# Computed density and bulk modulus of crystals that contain indium

The table below lists the density and bulk modulus of 7 crystals that contain indium, all calculated with RPBE in VASP.

| crystal | structure | density (g/cm³) | bulk modulus (GPa) |
|---|---|---|---|
| InSb | zinc blende | 5.186 | 32.47 |
| InSb | wurtzite | 5.186 | 32.55 |
| InAs | zinc blende | 5.143 | 43.74 |
| GaInAs2 | P-4m2 | 5.051 | 48.37 |
| In2AsP | P-4m2 | 4.820 | 48.57 |
| Ga3InAs4 | P-43m | 4.976 | 51.44 |
| InP | zinc blende | 4.447 | 54.23 |

On the whole, the density runs against the bulk modulus: where the bulk modulus is higher, the density tends to be lower. One exception to this is Ga3InAs4, which has a higher bulk modulus than In2AsP (51.44 GPa against 48.57 GPa), yet its density of 4.976 g/cm³ is higher than the 4.820 g/cm³ of In2AsP. The series InP 4.447 g/cm³, InAs 5.143 g/cm³, InSb (zinc blende) 5.186 g/cm³ replaces one element by the next heavier one in its group, and the density increases each time.

It is worth remembering that RPBE usually overestimates volumes slightly, and the densities are correspondingly slightly too low.